Calculated outward shift of the neighbours and maximum shift of a host atom of point defects in crystals that contain indium

Calculations with PET-OMat-S+D3(BJ), run in UPET, provide the outward shift of the neighbours and maximum shift of a host atom of the 12 point defects in crystals that contain indium below.

\begin{tabular}{lrrrr}
\hline
crystal & crystal structure & defect & mean outward shift of neighbours (Å) & max. shift of a host atom (Å) \\
\hline
InS & – & In vacancy, sheet, cell of 35 atoms & -0.77 & 1.36 \\
Ga3InSe4 & P3m1 & Ga vacancy (site 1 of 3), −1\% biaxial strain in the (0001) plane, cell of 31 atoms & -0.47 & 0.87 \\
In2TeSe & R3m & Te vacancy, cell of 27 atoms & -0.43 & 0.51 \\
ZnIn2S4 & P6\_3mc & In vacancy (4-fold site), cell of 41 atoms & -0.38 & 0.46 \\
GaInTe2 & – & Te vacancy (next to 3 Ga), sheet, cell of 35 atoms & -0.33 & 0.38 \\
AlIn5As5P & Cm & P-on-In antisite (site 3 of 5), cell of 24 atoms & -0.15 & 0.25 \\
AlGa2In3As3P3 & P31m & P-on-As antisite (next to 1 Al and 3 In), cell of 36 atoms & -0.07 & 0.08 \\
In2SeS & P3m1 & S-on-Se antisite (site 2 of 2), cell of 32 atoms & -0.03 & 0.03 \\
AlInSbAs & R3m & As-on-In antisite, −1.2\% biaxial strain in the (0001) plane, cell of 28 atoms & -0.03 & 0.03 \\
Al3GaIn2N6 & Cm & N vacancy (site 1 of 6), cell of 35 atoms & 0.00 & 0.26 \\
Cs2InAgCl6 & Fm-3m & Cs vacancy, cell of 29 atoms & 0.05 & 0.09 \\
Ga3InTe4 & P3m1 & In-on-Ga antisite (site 2 of 3), cell of 32 atoms & 0.13 & 0.18 \\
\hline
\end{tabular}

- As a rule, the outward shift of the neighbours is smaller where the maximum shift of a host atom is larger, with some exceptions.
- One exception involves the In-on-Ga antisite in Ga3InTe4 and the S-on-Se antisite in In2SeS. The maximum shift of a host atom of the In-on-Ga antisite in Ga3InTe4 (0.18 Å) exceeds that of the S-on-Se antisite in In2SeS (0.03 Å), while its outward shift of the neighbours (0.13 Å) is larger than that of the S-on-Se antisite in In2SeS (-0.03 Å).
- The N vacancy in Al3GaIn2N6 and the P-on-As antisite in AlGa2In3As3P3 also break the tendency. The maximum shift of a host atom of the N vacancy in Al3GaIn2N6 is larger (0.26 Å against 0.08 Å), but its outward shift of the neighbours is larger, at 0.00 Å against -0.07 Å.